### Results for crystals of space group Fm-3m: Grüneisen parameter and volume per atom

For 10 crystals of space group Fm-3m, the Grüneisen parameter and volume per atom were calculated with PBEsol using VASP, and the results are collected in the table below. No calculation was needed for the mean atomic mass, which is obtained from the formula.

\begin{tabular}{lrrr}
\hline
crystal & Grüneisen parameter at 300 K & volume per atom (Å³) & mean atomic mass (u) \\
\hline
VCr3 & 1.530 & 11.49 & 51.7 \\
V3Cr & 1.571 & 12.40 & 51.2 \\
V3Mo & 1.604 & 13.50 & 62.2 \\
Cs2NaYF6 & 1.626 & 18.20 & 49.2 \\
Cr3Mo & 1.655 & 12.24 & 63.0 \\
Ta3W & 1.744 & 17.07 & 181.7 \\
Ba2TiSnO6 & 1.767 & 13.26 & 53.7 \\
NaTl2RhF6 & 2.098 & 15.14 & 64.9 \\
Cu6AuPt & 2.152 & 12.56 & 96.7 \\
TaNbIr6 & 2.279 & 14.65 & 178.4 \\
\hline
\end{tabular}

On the whole, the mean atomic mass is higher where the Grüneisen parameter is larger. Cs2NaYF6 and VCr3 go against this tendency. The Grüneisen parameter is larger for Cs2NaYF6 (1.626) than for VCr3 (1.530), whereas the mean atomic mass of Cs2NaYF6, 49.2 u, is lower than that of VCr3, 51.7 u. Of the crystals in the table, TaNbIr6 has the largest Grüneisen parameter (2.279) and VCr3 the smallest Grüneisen parameter (1.530).